This page gathers minimum direct gaps for 15 crystals that contain selenium. None of these numbers are measured. They come from HSE06@PBE calculations run in GPAW. The crystal structures had been relaxed with r2SCAN before these calculations. The mean atomic mass in the table is not a calculated result. It follows directly from the formula.

\begin{tabular}{lrrr}
\hline
crystal & structure & minimum direct gap (eV) & mean atomic mass (u) \\
\hline
KNaSe & half-Heusler & 2.89 & 47.0 \\
MgZnSe2 & P3m1 & 2.64 & 61.9 \\
RbBSe3 & P2\_1/c & 2.65 & 66.6 \\
K3SbSe4 & R3c & 2.42 & 69.4 \\
CsKMgSe2 & P-4m2 & 2.64 & 70.9 \\
MgZn8CdSe10 & P3m1 & 1.90 & 72.5 \\
Zn5Te3Se2 & Cm & 1.93 & 86.8 \\
Zr3HfSe8 & Amm2 & 1.37 & 90.3 \\
Cd3TeSeS & Imm2 & 1.22 & 96.0 \\
MgCd2Te2Se & Cm & 1.77 & 97.2 \\
ZnBeCd3Te4Se & C222 & 1.64 & 100.1 \\
GeSn2Te2Se & P3m1 & 0.59 & 107.4 \\
LuAgSe2 & P2\_12\_12\_1 & 2.20 & 110.2 \\
Cd4Te3Se & Cm & 1.14 & 113.9 \\
ZnCd3PbTe4Se & C222 & 1.25 & 119.9 \\
\hline
\end{tabular}

- On the whole, a larger minimum direct gap goes with a lower mean atomic mass in this table. Expect some exceptions.
- An example that breaks the pattern: LuAgSe2 (minimum direct gap 2.20 eV, mean atomic mass 110.2 u) and Zr3HfSe8 (minimum direct gap 1.37 eV, mean atomic mass 90.3 u). Although the minimum direct gap of LuAgSe2 is larger, its mean atomic mass is higher.
- ZnCd3PbTe4Se is also an exception when compared with GeSn2Te2Se. Its minimum direct gap is larger, 1.25 eV compared with 0.59 eV, while its mean atomic mass is higher, 119.9 u compared with 107.4 u.